Calculated maximum atomic spin moments of crystals that contain iron

The table below lists the maximum atomic spin moments of 9 crystals that contain iron, calculated with PBE in Quantum ESPRESSO. Before these calculations, the structures were relaxed with PBEsol. The mean atomic mass is included for comparison. It follows from the formula and was not calculated.

| crystal | structure | max. spin moment of an atom (μB) | mean atomic mass (u) |
|---|---|---|---|
| FeBiI | Pmn2_1 | 1.9 | 130.6 |
| FePt | R-3m | 2.9 | 125.5 |
| FePd | R-3m | 2.9 | 81.1 |
| FePb2BiO6 | Fm-3m | 2.3 | 77.5 |
| Fe3Pd | Cu3Au type | 2.7 | 68.5 |
| ZrFe2 | cubic Laves | 1.8 | 67.6 |
| AlFe2 | cubic Laves | 1.7 | 46.2 |
| AlFe3C | Pm-3m | 1.0 | 41.3 |
| FeHO2 | Pnma | 0.8 | 22.2 |

Fe3Pd and ZrFe2 differ little in mean atomic mass (68.5 u and 67.6 u) but clearly in maximum atomic spin moment (2.7 μB and 1.8 μB). Where the mean atomic mass is higher, the maximum atomic spin moment is mostly larger as well. For FeBiI (mean atomic mass 130.6 u, maximum atomic spin moment 1.9 μB) and FePd (mean atomic mass 81.1 u, maximum atomic spin moment 2.9 μB), the tendency fails: the higher mean atomic mass belongs to FeBiI, yet its maximum atomic spin moment is smaller.